Estimated Vickers hardness and elastic constant C12 across a set of crystals of space group P3m1

The following table summarises calculated estimated Vickers hardness and elastic constant C12 for 9 crystals of space group P3m1, obtained with SevenNet-0 in SevenNet 0.13.0.

```
crystal   estimated Vickers hardness (GPa)  C12 (GPa)
AlGa2Sb3                              2.51       33.2
AlIn2As3                              3.17       37.1
Al3Sb2As                              3.12       38.3
Al3SbAs2                              3.65       41.6
In3SbAsN                              1.51       46.8
Al2PN                                 5.26       50.0
Al3AsN2                               6.32       68.7
Al3P2N                                5.59       77.1
AlGaInN3                             11.37      109.2
```

At 109.2 GPa, the elastic constant C12 of AlGaInN3 is highest among these crystals, and at 33.2 GPa, that of AlGa2Sb3 is lowest. In these crystals, a higher estimated Vickers hardness generally goes along with a higher elastic constant C12. A counterexample is provided by AlIn2As3, whose estimated Vickers hardness of 3.17 GPa is higher than the 1.51 GPa of In3SbAsN, while its elastic constant C12 of 37.1 GPa is lower than that of In3SbAsN, which is 46.8 GPa. The 5 crystals that contain nitrogen have a mean elastic constant C12 of 70.4 GPa, while the mean for the remaining crystals is 37.5 GPa.